For 7 crystals that contain tantalum, we calculated the bulk modulus and density with HSE06, running the unnamed code. Here is what came out.

\begin{tabular}{lrr}
\hline
crystal & bulk modulus (GPa) & density (g/cm³) \\
\hline
TaNbAl6 (P4/nmm) & 139.28 & 5.761 \\
TaNbAl10Pt4 (Cmmm) & 148.08 & 9.014 \\
TaCu2 (P6/mmm) & 176.50 & 12.428 \\
Ta2Al3Ni (P6\_3/mmc) & 181.23 & 9.514 \\
KBaTa2O6 (Fm-3m) & 205.66 & 8.016 \\
Ta6CN2 (P-31m) & 303.43 & 15.550 \\
Ta3MoC4 (Pmmm) & 354.06 & 13.205 \\
\hline
\end{tabular}

Of the crystals in the table, Ta3MoC4 has the highest bulk modulus, at 354.06 GPa, and TaNbAl6 the lowest, at 139.28 GPa. On the whole, the bulk modulus follows the density upward, although some crystals may not fit the trend. The trend does not hold for TaCu2 compared with KBaTa2O6. With 12.428 g/cm³ against 8.016 g/cm³, TaCu2 has the higher density, but its bulk modulus of 176.50 GPa is lower than that of KBaTa2O6, which is 205.66 GPa. For the 3 crystals that contain aluminium, the bulk modulus comes to 156.20 GPa on average, against 259.91 GPa for the remaining ones.